### The band gaps of crystals of space group P3m1

The following table gives the calculated band gaps of 17 crystals of space group P3m1. The calculations were carried out with SCAN in GPAW. Prior to these calculations, the structures had been relaxed with PBEsol. The column of mean atomic masses is derived from the formulae and does not depend on the calculations.

| crystal | band gap (eV) | mean atomic mass (u) |
|---|---|---|
| ScAlN2 | 3.67 | 25 |
| AlBPN | 1.60 | 21 |
| BeCdSeS | 1.50 | 58 |
| Al2GaAs3 | 1.43 | 58 |
| AlGa2As2P | 1.37 | 58 |
| Al2SbAs | 0.68 | 63 |
| AlIn2N3 | 0.63 | 50 |
| GaInAsP | 0.62 | 73 |
| Al4Sb3As | 0.60 | 69 |
| GaBP2 | 0.58 | 36 |
| Al3P2N | 0.48 | 26 |
| Cd8Te5S3 | 0.37 | 102 |
| ZnCdHgSe3 | 0.34 | 103 |
| ZnHgSe2 | 0.19 | 106 |
| Ga3SbAs2 | 0.00 | 80 |
| Ga3SbAsP | 0.00 | 73 |
| InAu | 0.00 | 156 |

- The mean atomic mass tends to be lower where the band gap is larger.
- An exception is provided by Al2SbAs and Al3P2N. The band gap is larger for Al2SbAs, at 0.68 eV compared with 0.48 eV, yet the mean atomic mass of Al2SbAs is higher, at 63 u compared with 26 u.
- A mean band gap of 1.59 eV is obtained for the 4 crystals that contain nitrogen, as compared with 0.59 eV for the others.